# Calculated longitudinal speed of sound and mean nearest-neighbour distance of crystals that contain hafnium

Using SevenNet 0.13.0 at the SevenNet-0 level, we have calculated the longitudinal speed of sound and mean nearest-neighbour distance of 14 crystals that contain hafnium. The results are collected in the table below.

| crystal | structure | longitudinal speed of sound (km/s) | mean nearest-neighbour distance (Å) |
|---|---|---|---|
| HfTi4N5 | Immm | 7.9 | 2.1372 |
| HfSiO4 | F-43m | 6.7 | 1.6835 |
| HfCdSi2O7 | C2 | 6.3 | 1.7312 |
| Sr4Hf3O10 | I4/mmm | 6.0 | 2.2089 |
| HfSiC2 | Cm | 5.9 | 1.9505 |
| HfN | NiAs type | 5.5 | 2.2717 |
| MgHfO3 | Cmce | 5.5 | 2.0754 |
| Zr2HfWSi4 | Pm | 5.3 | 2.5829 |
| HfNiSi2 | Pmn2_1 | 4.9 | 2.4804 |
| La2HfPbO6 | R-3 | 4.2 | 2.2020 |
| ZrHf3Se8 | Amm2 | 4.0 | 2.7266 |
| HfZn2 | cubic Laves | 3.9 | 2.7505 |
| Ba3HfO5 | I4/mcm | 3.8 | 2.3184 |
| Hf2Te2SeS | C2/m | 2.5 | 2.7016 |

Of the crystals considered, HfTi4N5 has the highest longitudinal speed of sound, at 7.9 km/s, whereas Hf2Te2SeS has the lowest, at 2.5 km/s. A higher longitudinal speed of sound is, for the most part, accompanied by a smaller mean nearest-neighbour distance. One exception is Sr4Hf3O10 relative to MgHfO3. The longitudinal speed of sound is 6.0 km/s for Sr4Hf3O10 and 5.5 km/s for MgHfO3, but the mean nearest-neighbour distance of Sr4Hf3O10, 2.2089 Å, is larger than the 2.0754 Å of MgHfO3. A further exception is found for HfTi4N5 and HfCdSi2O7: HfTi4N5 has the higher longitudinal speed of sound of the two (7.9 km/s against 6.3 km/s), yet its mean nearest-neighbour distance (2.1372 Å) is larger than that of HfCdSi2O7 (1.7312 Å).